# Effective hole mass, effective electron mass and band gap of crystals that contain indium

For 12 crystals that contain indium we computed the effective hole mass, effective electron mass and band gap with PBE in CP2K, and the results are collected in the table. We list the mean atomic mass as well, but it is fixed by the formula and not computed in these runs.

```
crystal             hole mass (mₑ)  electron mass (mₑ)  mean atomic mass (u)  band gap (eV)
AlGaInAs3 (Cc)                0.07                0.02                 72.72          0.329
AlGaIn2P4 (Cm)                0.19                0.09                 56.28          1.046
AlIn2P3 (I-4m2)               0.20                0.10                 58.26          1.110
In4TeSe2S (Cm)                0.32                0.50                 97.11          0.364
InBN2 (Cm)                    0.36                0.19                 38.41          0.829
AlIn2BN4 (Pm)                 0.38                0.14                 40.43          0.743
YInN2 (I4_1/amd)              0.63                0.17                 57.94          1.118
Sc2InN3 (P3m1)                0.66                0.27                 41.13          1.620
NbInPb2O6 (P4/mmm)            0.70                0.45                 71.81          1.050
Al2GaInO6 (P-3m1)             1.50                0.28                 33.45          2.482
ScInO3 (R3c)                  1.80                0.40                 41.55          2.582
Na2AlInSi4O12 (C2)            2.70                0.45                 24.61          4.185
```

- Sorted from the largest effective electron mass to the smallest effective electron mass, the list starts with In4TeSe2S at 0.50 mₑ and ends with AlGaInAs3 at 0.02 mₑ.
- The effective electron mass and the effective hole mass broadly move together here. Where the effective electron mass is larger, the effective hole mass is mostly larger too.
- An example that breaks the trend is In4TeSe2S, which has a larger effective electron mass than Sc2InN3 (0.50 mₑ and 0.27 mₑ) but an effective hole mass that is smaller (0.32 mₑ and 0.66 mₑ).